**Maximum zone-centre phonon frequency without LO shift, Fermi velocity and lattice parameter a for a set of crystals of the CsCl type**

We report the maximum zone-centre phonon frequency without LO shift, Fermi velocity and lattice parameter a of 7 crystals of the CsCl type, calculated at the RPBE level with GPAW.

| crystal | max. phonon at Γ, no LO shift (cm⁻¹) | mean Fermi velocity (×10⁵ m/s) | a (Å) |
|---|---|---|---|
| BeNi | 471.9 | 4.409 | 2.636 |
| GaCo | 221.2 | 2.576 | 2.914 |
| GaNi | 191.0 | 6.959 | 2.945 |
| AgRe | 188.2 | 4.784 | 3.181 |
| AgMo | 165.4 | 3.773 | 3.241 |
| HfRu | 158.6 | 6.592 | 3.267 |
| HfPt | 96.7 | 5.972 | 3.355 |

The ranking by maximum zone-centre phonon frequency without LO shift is the inverse of the ranking by lattice parameter a for every entry. The largest lattice parameter a in the table belongs to HfPt (3.355 Å), the smallest to BeNi (2.636 Å).